Formation energy, mean nearest-neighbour distance and density of crystals that contain silver

This entry holds the formation energy, mean nearest-neighbour distance and density of 10 crystals that contain silver, as calculated with AM05 in SIESTA 5.4.2.

```
crystal             formation energy (eV/atom)  mean nearest-neighbour distance (Å)  density (g/cm³)
Sr2GaAgO4 (P4/mmm)                       -2.04                               2.1293             5.64
NaTiAgO3 (C2/c)                          -1.94                               2.0375             4.67
LiAgF (P2/m)                             -1.50                               2.1155             5.60
AgSbO3 (R-3c)                            -0.76                               2.0986             7.40
AgBiO2 (C2/m)                            -0.69                               2.0975             7.83
Ag2PdPbO4 (I-4m2)                        -0.43                               2.1995             9.17
InCuAg2 (I-4m2)                           0.02                               2.8350             9.97
InAg9GeBi (P3m1)                          0.04                               2.8962            10.29
Ni3Ag3Sn2 (Pmm2)                          0.08                               2.7129             9.89
AgAuS (Pnma)                              0.12                               2.4329             9.56
```

Of all entries, InAg9GeBi shows the highest density (10.29 g/cm³) and NaTiAgO3 the lowest (4.67 g/cm³). Crystals with a higher density tend to have a larger mean nearest-neighbour distance as well, though not in every case. The tendency does not hold for AgBiO2 and Sr2GaAgO4. Although AgBiO2 has the higher density, 7.83 g/cm³ compared with 5.64 g/cm³, its mean nearest-neighbour distance of 2.0975 Å is smaller than the 2.1293 Å of Sr2GaAgO4. The 5 crystals that contain oxygen have a mean density of 6.94 g/cm³, the others one of 9.06 g/cm³.